Calculations with PBEsol in VASP provide the effective hole mass, minimum direct gap and formation energy of the 11 crystals of four elements shown in the table below.

| crystal | hole mass (mₑ) | minimum direct gap (eV) | formation energy (eV/atom) |
|---|---|---|---|
| Hf2SnPb3O9 (P4mm) | 0.72 | 2.6 | -2.2686 |
| Bi4BrNO4 (C2/m) | 0.98 | 0.5 | -0.8108 |
| Ca8Bi3PO2 (Amm2) | 0.23 | 1.1 | -1.6093 |
| NaLiNb2O6 (R32) | 2.26 | 2.4 | -2.6101 |
| YAlB2N4 (R3m) | 0.72 | 1.9 | -0.7289 |
| NaScZn4N4 (P2/m) | 0.33 | 0.9 | -0.3915 |
| YIn2BiO6 (P-3m1) | 1.69 | 2.2 | -2.0372 |
| Cs2AgBiBr6 (Fm-3m) | 0.35 | 2.2 | -1.2612 |
| SrCaAsI (Pmm2) | 0.85 | 1.0 | -1.1502 |
| HfGeSn2O8 (Pmmm) | 1.75 | 1.2 | -2.1873 |
| ScZnGaO4 (Imma) | 1.31 | 2.7 | -2.4108 |

The formation energy ranges from -2.6101 eV/atom for NaLiNb2O6 to -0.3915 eV/atom for NaScZn4N4. The minimum direct gap and the formation energy move in opposite directions in most cases, though not in every pair of crystals.

One departure concerns Cs2AgBiBr6 and HfGeSn2O8. With a minimum direct gap of 2.2 eV, Cs2AgBiBr6 exceeds HfGeSn2O8 (1.2 eV), while its formation energy, at -1.2612 eV/atom, is higher than that of HfGeSn2O8, at -2.1873 eV/atom. A similar exception is presented by YAlB2N4 and Ca8Bi3PO2. Of the two, YAlB2N4 has the larger minimum direct gap (1.9 eV and 1.1 eV, respectively), while its formation energy of -0.7289 eV/atom is nonetheless higher than the value of -1.6093 eV/atom obtained for Ca8Bi3PO2. Of the crystals in the table, 3 contain nitrogen. Their mean formation energy is -0.6437 eV/atom, while that of the remaining crystals is -1.9418 eV/atom.